# Hydrogen interstitials: calculated gap between filled and empty levels and maximum atomic spin moment

We calculated the gap between filled and empty levels and maximum atomic spin moment of 11 hydrogen interstitials with PBE, using VASP, and the results are collected in the following table.

```
crystal    crystal structure                                                                     defect  gap between filled and empty levels (eV)  max. spin moment of an atom (μB)
LiF                   I4/mmm  H interstitial, +0.5% biaxial strain in the (001) plane, cell of 33 atoms                                       2.4                               0.3
NaAlO2                  R-3m                                           H interstitial, cell of 53 atoms                                       1.6                               0.3
RbMnF3      cubic perovskite                                           H interstitial, cell of 31 atoms                                       1.1                               4.5
MgZnAl4O8              F-43m                                           H interstitial, cell of 29 atoms                                       0.9                               0.3
TaNbO5                  Pmm2                                           H interstitial, cell of 29 atoms                                       0.7                               0.4
RbKH2                   R-3m                                           H interstitial, cell of 29 atoms                                       0.5                               0.0
Ga3BAs4                P-43m                                           H interstitial, cell of 33 atoms                                       0.0                               0.3
NaCo5O3F5                 Cm                                           H interstitial, cell of 29 atoms                                       0.0                               2.6
SrO                rock salt                                           H interstitial, cell of 33 atoms                                       0.0                               0.1
NaFeF3                  Cmcm                                           H interstitial, cell of 31 atoms                                       0.0                               3.6
Ti2MnNiO6                 R3                                           H interstitial, cell of 41 atoms                                       0.0                               4.2
```

We find no systematic dependence of the maximum atomic spin moment on the gap between filled and empty levels among these crystals.